Densities of states near the Fermi level across crystals of two elements

We calculated the densities of states near the Fermi level for 9 crystals of two elements, using PBE+rVV10L in VASP, and collected the results in the table that follows. The starting point is a set of structures relaxed with PBEsol, a different method from the one behind these results. The mean atomic mass isn't a result of the calculations. It follows directly from the formula.

| crystal | mean atomic mass (u) | DOS within 0.2 eV of the Fermi level (states/eV per atom) |
|---|---|---|
| Al5Ga (C2/m) | 34.11 | 0.4 |
| RhO2 (rutile) | 44.97 | 0.6 |
| TiGe2 (Fddd) | 64.38 | 0.4 |
| SnC (R3m) | 65.36 | 0.1 |
| WSi2 (I4/mmm) | 80.00 | 0.1 |
| HfTi2 (P-6m2) | 91.41 | 1.0 |
| PtSi (Pnma) | 111.58 | 0.2 |
| Li2Au5 (C2/m) | 142.68 | 0.3 |
| YIr2 (cubic Laves) | 157.78 | 0.6 |

As far as this table goes, the density of states near the Fermi level and the mean atomic mass have no clear connection.